Crystals that contain nickel compared by net spin moments per atom

Using r2SCAN+rVV10 in VASP, net spin moments per atom were calculated for 12 crystals that contain nickel, and the table gives the results. The crystal structures were relaxed beforehand with another method, r2SCAN. Unlike the other columns, the mean atomic mass comes from the formula, not from the calculations. Calculations of this kind do not show whether all of these crystals can be made, and some of them exist only on paper.

| crystal | structure | mean atomic mass (u) | net moment per atom (μB) |
|---|---|---|---|
| Fe3CoNi6Pt2 | Pm | 80.73 | 1.32 |
| Ti2FeNiO6 | R3 | 30.63 | 0.60 |
| Sr2NiTeO6 | I4/m | 45.75 | 0.20 |
| FeCoNi2 | Pm | 58.04 | 1.51 |
| KNiF3 | cubic perovskite | 30.96 | 0.40 |
| Sr2NiSeO6 | I4/m | 40.89 | 0.20 |
| CsNiI3 | P6_3/mmc | 114.46 | 0.00 |
| FeNi2Pt | Pm | 92.08 | 1.25 |
| La2TiNiO6 | Fm-3m | 48.04 | 0.20 |
| TiNiO3 | R-3 | 30.91 | 0.40 |
| ZrHfCoNi3Si4 | P2 | 61.71 | 0.14 |
| NiF2 | P4_2/mnm | 32.23 | 0.00 |

On average, the net spin moment per atom is 1.17 μB for the 4 crystals that contain iron and 0.19 μB for the others. Across the table, the net spin moment per atom and the mean atomic mass vary without a clear connection.